I ran PBEsol calculations in Quantum ESPRESSO for 9 crystals of space group P-3m1, and the table gives their maximum atomic spin moments. The mean atomic mass column is derived from the formulas, not from the calculations.

| crystal | max. spin moment of an atom (μB) | mean atomic mass (u) |
|---|---|---|
| Mn2NiO3 | 3.766 | 36 |
| ScMn2InO6 | 2.940 | 37 |
| FeNi2O3 | 3.475 | 37 |
| MnCoS2 | 2.416 | 44 |
| Sr2MnPbO6 | 2.395 | 53 |
| MnFe2Ni9 | 3.085 | 58 |
| Fe2Co3Ge | 2.810 | 60 |
| VCrAs2 | 2.317 | 63 |
| Ni2Pt | 0.792 | 104 |

Crystals with a higher mean atomic mass mostly have a smaller maximum atomic spin moment. MnFe2Ni9 does not follow this: its mean atomic mass is higher than that of MnCoS2 (58 u against 44 u), yet its maximum atomic spin moment is larger (3.085 μB against 2.416 μB). Crystals that contain oxygen (4 of them) average 3.144 μB in maximum atomic spin moment, while the others average 2.284 μB. The maximum atomic spin moment is largest for Mn2NiO3 (3.766 μB) and smallest for Ni2Pt (0.792 μB).